Calculated density of states near the Fermi level, substitution energy and change in volume per atom of point defects in crystals that contain indium

For 10 point defects in crystals that contain indium, the table gives the density of states near the Fermi level, substitution energy and change in volume per atom as calculated with r2SCAN in VASP 6.6.1.

<table>
<tr><th>crystal</th><th>crystal structure</th><th>defect</th><th>DOS within 0.4 eV of the Fermi level (states/eV per atom)</th><th>substitution energy (eV)</th><th>change in volume (%)</th></tr>
<tr><td>In2TeSe</td><td>R-3m</td><td>Cl-doped, cell of 28 atoms</td><td>0.453</td><td>−0.3</td><td>1.5</td></tr>
<tr><td>InPd5P</td><td>P4/mmm</td><td>As-doped, cell of 28 atoms</td><td>0.207</td><td>0.5</td><td>1.1</td></tr>
<tr><td>InAgSe2</td><td>R-3m</td><td>Pb-doped, cell of 28 atoms</td><td>0.359</td><td>0.4</td><td>1.0</td></tr>
<tr><td>LuInAu2</td><td>Heusler</td><td>Pb-doped, cell of 32 atoms</td><td>0.336</td><td>0.7</td><td>0.8</td></tr>
<tr><td>In3AsP2</td><td>P-3m1</td><td>Si-doped, cell of 24 atoms</td><td>0.444</td><td>1.3</td><td>0.6</td></tr>
<tr><td>In2SbAs</td><td>R3m</td><td>Se-doped, cell of 28 atoms</td><td>0.141</td><td>−0.4</td><td>−0.2</td></tr>
<tr><td>Zr2InN</td><td>P6_3/mmc</td><td>Hf-doped, cell of 32 atoms</td><td>0.389</td><td>0.1</td><td>−0.3</td></tr>
<tr><td>InPt7</td><td>Fm-3m</td><td>Ga-doped, cell of 64 atoms</td><td>1.111</td><td>−0.1</td><td>−0.5</td></tr>
<tr><td>GaInTe2</td><td>R-3m</td><td>Mg-doped, cell of 28 atoms</td><td>0.378</td><td>−1.0</td><td>−0.8</td></tr>
<tr><td>InCu2Ag3</td><td>P-6m2</td><td>Pd-doped, cell of 24 atoms</td><td>0.266</td><td>−0.3</td><td>−0.8</td></tr>
</table>

The data show no clear connection between the density of states near the Fermi level and the substitution energy. The density of states near the Fermi level is highest for Ga-doped InPt7 (1.111 states/eV per atom) and lowest for Se-doped In2SbAs (0.141 states/eV per atom).

The defects considered are neutral, and the pure elements serve as the reservoirs for exchanged atoms.